Results for crystals of space group Pm: formation energy, density, effective electron mass and mean nearest-neighbour distance

Below you will find formation energy, density, effective electron mass and mean nearest-neighbour distance of 8 crystals of space group Pm. The numbers come from PBEsol calculations run in VASP.

```
crystal	formation energy (eV/atom)	density (g/cm³)	electron mass (mₑ)	mean nearest-neighbour distance (Å)
Ca2Br3Cl	-2.24	3.2	0.71	2.80
Na8Tl2Br2Cl7F	-1.69	3.6	1.10	2.76
ZnCd2HgS4	-0.54	5.5	0.08	2.43
YSc4AlIn2N8	-1.32	5.7	0.33	2.21
Sc3GaIn2N6	-0.97	6.3	0.28	2.21
YSc2Ga3N6	-1.03	6.0	0.34	2.12
Ba2SrTi3O9	-3.27	5.8	0.64	2.07
Na2H2SO	-1.00	1.9	0.39	1.55
```

ZnCd2HgS4 comes out on top for formation energy with -0.54 eV/atom, while Ba2SrTi3O9 sits at the bottom with -3.27 eV/atom. In most cases a larger effective electron mass goes along with a lower formation energy. Compare Na8Tl2Br2Cl7F with Ba2SrTi3O9: Na8Tl2Br2Cl7F has the larger effective electron mass, 1.10 mₑ against 0.64 mₑ, and still its formation energy is higher, -1.69 eV/atom against -3.27 eV/atom.